## Computed transverse speed of sound, longitudinal speed of sound, Poisson's ratio and static permittivity for crystals that contain hafnium

Below are calculated transverse speed of sound, longitudinal speed of sound, Poisson's ratio and static permittivity for 13 crystals that contain hafnium. The values come from LDA calculations run in VASP.

```
crystal           structure  transverse speed of sound (km/s)  longitudinal speed of sound (km/s)  Poisson's ratio  static relative permittivity
HfGeO4                I-4m2                               2.9                                6.24           0.3602                            11
MgHf2ZnO6                R3                               2.9                                5.74           0.3319                            16
Zr3HfO8                C222                               2.6                                6.57           0.4061                            14
ZrHf3O8                P2/m                               3.5                                6.65           0.3067                            27
HfSiO4                 Cmmm                               4.4                                7.85           0.2778                            21
HfPtGe         half-Heusler                               2.3                                4.47           0.3289                            20
Hf4TiSi2SnO16         P-4m2                               3.2                                6.70           0.3572                            21
HfSi4GeN8               R3m                               5.5                                9.14           0.2228                            20
HfGeO4                 Cmmm                               3.9                                7.06           0.2882                            19
HfPtSi         half-Heusler                               2.4                                4.78           0.3257                            19
HfSiO4                I-4m2                               3.3                                6.88           0.3513                            13
Sr2HfTiO6              P4mm                               3.8                                6.79           0.2632                            62
Ba4Zr3HfO12           Im-3m                               3.9                                6.79           0.2492                            50
```

Across the table, the Poisson's ratio largely falls as the static permittivity rises. Compare Hf4TiSi2SnO16 and HfGeO4 (Cmmm): static permittivity 21 and 19, Poisson's ratio 0.3572 and 0.2882. Despite the higher static permittivity, Hf4TiSi2SnO16 has the higher Poisson's ratio. Sr2HfTiO6 has the highest static permittivity in the table (62), and HfGeO4 (I-4m2) has the lowest static permittivity (11).